Calculated band gap, effective hole mass and effective electron mass for crystals that contain phosphorus

The values in the table are computed ones: the band gap, effective hole mass and effective electron mass of 13 crystals that contain phosphorus, from WC runs in SIESTA 5.4.2. Before these calculations, the structures had already been relaxed with PBEsol. The mean atomic mass in the table is not a result of the calculations but follows directly from the formula.

```
crystal       structure  band gap (eV)  hole mass (mₑ)  mean atomic mass (u)  electron mass (mₑ)
GaIn3P4           P-43m            0.9           0.162                    67                 0.1
AlIn5P6           P-4m2            1.0           0.171                    66                 0.1
Ga3InP4           P-43m            1.3           0.204                    56                 0.1
GaP         zinc blende            1.5           0.208                    50                 0.3
Al4As3P           P-43m            1.2           0.257                    45                 0.3
Al2AsP            P-4m2            1.1           0.280                    40                 0.3
Al3GaIn2P6         P31m            1.4           0.304                    47                 0.3
Al3Ga2InP6         P31m            1.5           0.308                    43                 0.3
AlP         zinc blende            1.4           0.335                    29                 0.3
Li16Ta2P8O          R-3            1.8           1.128                    27                 0.5
SiP2O7           P6_3/m            6.1           1.811                    20                 0.7
LuPO4          I4_1/amd            5.9           2.774                    45                 0.5
Lu2VPO8           I-4m2            3.0           5.545                    47                 1.7
```

Among these crystals, GaIn3P4 has the smallest effective hole mass, 0.162 mₑ, while Lu2VPO8 has the largest effective hole mass, 5.545 mₑ. Crystals with a larger effective electron mass tend to have a larger effective hole mass as well, though this is not a strict rule. Compare SiP2O7 with LuPO4. Although SiP2O7 has a larger effective electron mass (0.7 mₑ versus 0.5 mₑ), its effective hole mass is smaller (1.811 mₑ versus 2.774 mₑ). For the 4 crystals that contain oxygen, the effective hole mass averages 2.814 mₑ, compared with 0.248 mₑ for all the others.